Table of maximum shift of a host atom, maximum gap near the Fermi level and outward shift of the neighbours: point defects in crystals that contain phosphorus

For 8 point defects in crystals that contain phosphorus, maximum shift of a host atom, maximum gap near the Fermi level and outward shift of the neighbours were calculated with PBEsol, using VASP. The table gives the results.

```
crystal,crystal structure,defect,max. shift of a host atom (Å),max. gap near the Fermi level (eV),mean outward shift of neighbours (Å)
GaInP2,R3m,"In-on-P antisite (next to 1 Ga and 3 In), cell of 28 atoms",0.280,0.480,0.161
Al6GaP7,R3m,"Al-on-P antisite (site 7 of 7), cell of 42 atoms",0.258,0.311,0.157
Al3In3AsP5,P3m1,"In-on-Al antisite (site 3 of 3), cell of 36 atoms",0.171,0.811,0.140
AlGa4In3P8,Pm,"Ga-on-In antisite (site 1 of 3), cell of 32 atoms",0.137,0.991,-0.131
SiP,–,"Si-on-P antisite (site 3 of 3), sheet, cell of 36 atoms",0.122,0.976,0.062
Ga2AsP,R3m,"P-on-As antisite (site 1 of 2), cell of 32 atoms",0.064,0.993,-0.057
Al6AsP5,P-4m2,"As-on-P antisite (site 3 of 3), cell of 48 atoms",0.059,1.305,0.059
AlGa3P4,P-43m,"P-on-Ga antisite, cell of 32 atoms",0.038,0.572,0.038
```

- The As-on-P antisite in Al6AsP5 has the largest maximum gap near the Fermi level in the table, 1.305 eV. The Al-on-P antisite in Al6GaP7 has the smallest, 0.311 eV.
- As a rule, where the maximum gap near the Fermi level is larger, the outward shift of the neighbours is smaller.
- Against the trend, the Si-on-P antisite in SiP has a larger maximum gap near the Fermi level than the P-on-Ga antisite in AlGa3P4, 0.976 eV against 0.572 eV, and an outward shift of the neighbours that is larger, 0.062 Å against 0.038 Å.
- Likewise, the As-on-P antisite in Al6AsP5 does not follow the rule when set against the Ga-on-In antisite in AlGa4In3P8. Its maximum gap near the Fermi level is larger (1.305 eV against 0.991 eV), but its outward shift of the neighbours is larger (0.059 Å against −0.131 Å).
- Averaged over the 3 crystals that contain arsenic, the maximum gap near the Fermi level comes to 1.036 eV. Over the others it comes to 0.666 eV.
- Similar maximum gap near the Fermi level does not mean similar outward shift of the neighbours. For the Si-on-P antisite in SiP and the P-on-As antisite in Ga2AsP, the maximum gap near the Fermi level is 0.976 eV and 0.993 eV, the outward shift of the neighbours 0.062 Å and −0.057 Å.